Computed mean nearest-neighbour distance, density of states near the Fermi level and work function of films that contain molybdenum

The values in the table were obtained from r2SCAN+rVV10 calculations in the unnamed plane-wave code and cover the mean nearest-neighbour distance, density of states near the Fermi level and work function of 6 films that contain molybdenum.

```
crystal          crystal structure   film  mean nearest-neighbour distance (Å)  DOS within 0.2 eV of the Fermi level (states/eV per atom)  work function (eV)
NbWMo2(010)                   Cmm2  6.8 Å                               2.7038                                                       0.90                 4.8
Ti3Al2Mo(11-20)              P-3m1  8.9 Å                               2.6708                                                       0.90                 4.7
Ta3WMo2(110)                P4/mmm  4.5 Å                               2.6585                                                       1.13                 4.7
TaWMo(100)                    I4mm  7.9 Å                               2.6300                                                       1.01                 4.2
MoGeO2(11-20)                 R-3m  8.4 Å                               2.0450                                                       0.28                 3.8
WMoN2(11-20)                  P3m1  7.3 Å                               1.9808                                                       0.42                 4.2
```

The mean nearest-neighbour distance and the work function mostly rose together: crystals with a larger mean nearest-neighbour distance generally showed a larger work function. Comparing MoGeO2(11-20) with WMoN2(11-20) went against the tendency: the mean nearest-neighbour distance of MoGeO2(11-20) was larger (2.0450 Å against 1.9808 Å), yet its work function was smaller (3.8 eV against 4.2 eV).